## The mean nearest-neighbour distance, formation energy and band gap of crystals that contain lead

What follows is a table of 19 crystals that contain lead with their mean nearest-neighbour distance, formation energy and band gap, each value calculated with r2SCAN+rVV10 in the unnamed code.

| crystal | mean nearest-neighbour distance (Å) | formation energy (eV/atom) | band gap (eV) |
|---|---|---|---|
| Sn3Pb3Te2SeS3 (Cm) | 2.8803 | −0.506 | 0.3 |
| ZnSnPbSe4 (I-4) | 2.5560 | −0.462 | 0.8 |
| AgPbSeBr (P4/nmm) | 2.7223 | −0.179 | 0.0 |
| SnPb3Se4 (C2/m) | 2.7469 | −0.439 | 0.2 |
| YPbAsI2 (P-6m2) | 3.0556 | −0.733 | 1.0 |
| ScPbPBr2 (P-6m2) | 2.8280 | −0.852 | 1.3 |
| ThNiPb (P-62m) | 2.8376 | −0.402 | 0.0 |
| Pb3SO6 (Cmcm) | 1.8768 | −1.476 | 3.1 |
| ZrSnPb2O6 (Fm-3m) | 2.2119 | −2.196 | 3.0 |
| LaInPb (I4_1md) | 3.0448 | −0.509 | 0.0 |
| SiPbN2 (P3m1) | 1.8789 | −0.275 | 1.2 |
| ScPbSbBr2 (P-6m2) | 2.9757 | −0.583 | 0.9 |
| PbSb4Te7 (P-3m1) | 3.0650 | −0.187 | 0.3 |
| Ge2SnPbF8 (P1) | 1.9828 | −2.368 | 4.0 |
| PbI2 (P6_3mc) | 3.2358 | −1.009 | 2.6 |
| ZnCdPb2O4 (I4mm) | 2.1739 | −1.113 | 0.5 |
| GePb4C3 (R3m) | 2.3436 | 1.202 | 0.0 |
| Ti2CdPb (Pmmm) | 2.9446 | −0.031 | 0.0 |
| Pb2TeS (Pmmm) | 3.0386 | −0.575 | 0.4 |

The band gap tends to move opposite to the formation energy, in the sense that crystals whose formation energy is higher mostly have a smaller band gap. An example that does not follow the pattern is SiPbN2, whose formation energy of −0.275 eV/atom exceeds the −0.509 eV/atom of LaInPb, while the band gap of SiPbN2 (1.2 eV) is larger than that of LaInPb (0.0 eV). The 3 crystals that contain oxygen have a mean band gap of 2.2 eV, while the others average 0.8 eV.